### Calculated values of electron affinity, ionisation energy and band gap, films that contain nitrogen

The table lists the electron affinity, ionisation energy and band gap of 8 films that contain nitrogen, calculated with PBE in Quantum ESPRESSO 7.5. All structures had previously been relaxed with PBEsol.

| crystal | crystal structure | film | electron affinity (eV) | ionisation energy (eV) | band gap (eV) |
|---|---|---|---|---|---|
| Si4SbN3O2(110) | – | 9 Å, Sb at the surface | 4.246 | 4.93 | 0.682 |
| MgGeN2(11-20) | P3m1 | 9.6 Å | 4.008 | 4.82 | 0.813 |
| AlN(110) | rock salt | 15.7 Å | 3.282 | 4.53 | 1.244 |
| Sc2GaN3(10-10) | – | 8 Å, Sc at the surface | 3.357 | 4.20 | 0.844 |
| ScN(001) | rock salt | 6.7 Å | 3.320 | 3.47 | 0.150 |
| LuN(001) | rock salt | 11.7 Å | 3.068 | 3.27 | 0.200 |
| YScAlN3(11-20) | P3m1 | 9.5 Å | 2.176 | 3.15 | 0.978 |
| Sc2AlN3(100) | Cmc2_1 | 16.0 Å | 1.826 | 2.70 | 0.873 |

As a rule, the electron affinity rises as the ionisation energy rises, although individual crystals deviate. One exception is AlN(110) compared with Sc2GaN3(10-10). Its ionisation energy of 4.53 eV exceeds the 4.20 eV of Sc2GaN3(10-10), while its electron affinity of 3.282 eV is smaller than the 3.357 eV of Sc2GaN3(10-10). The 3 crystals that contain aluminium have a mean electron affinity of 2.428 eV, against 3.600 eV for the others. Si4SbN3O2(110) shows the largest electron affinity in the table (4.246 eV). The smallest electron affinity belongs to Sc2AlN3(100) (1.826 eV).